For 13 crystals of two elements, band gaps were computed with CP2K at the PBE level and are collected below. The formula alone determines the mean atomic mass listed in the table.

\begin{tabular}{lrrr}
\hline
crystal & structure & mean atomic mass (u) & band gap (eV) \\
\hline
RuN & zinc blende & 58 & 0.00 \\
TiSi & Amm2 & 38 & 0.00 \\
AlO & CsCl type & 21 & 0.00 \\
CaSe & zinc blende & 60 & 3.10 \\
GeSe & zinc blende & 76 & 0.20 \\
CsI & rock salt & 130 & 3.89 \\
ScCu & CsCl type & 54 & 0.00 \\
NbW & rock salt & 138 & 0.00 \\
AsP & R3m & 53 & 0.01 \\
TiPd & CsCl type & 77 & 0.00 \\
AgBr & CsCl type & 94 & 0.13 \\
TiO2 & Imma & 27 & 1.78 \\
Li2Se & antifluorite & 31 & 3.30 \\
\hline
\end{tabular}

We see no systematic dependence of band gap on mean atomic mass here. Crystals that contain selenium (3 in total) have a mean band gap of 2.20 eV, against 0.58 eV for the others.